**Results for crystals of three elements: volume per atom and Fermi velocity**

This table holds calculated values of volume per atom and Fermi velocity for 10 crystals of three elements. The calculations used LDA and were run in SIESTA.

```
crystal            volume per atom (Å³)  mean Fermi velocity (×10⁵ m/s)
AlNiCu2 (F-43m)                    11.2                            8.50
Al2CoRh (P4/mmm)                   12.0                            4.00
TaCo2Ir (P4/mmm)                   12.4                            3.22
Al2CuRh (Heusler)                  12.8                            8.64
AlCu2Ag (P-3m1)                    13.2                            8.30
TaAlRu2 (P4/mmm)                   14.1                            4.94
AlNiAg2 (F-43m)                    14.1                            8.72
TaNbRu2 (P4/mmm)                   15.3                            4.21
NaLi2Pb (Heusler)                  19.9                            6.70
MgSiSb2 (R3m)                      30.2                            3.59
```

The Fermi velocity and the volume per atom show no clear relation in this table.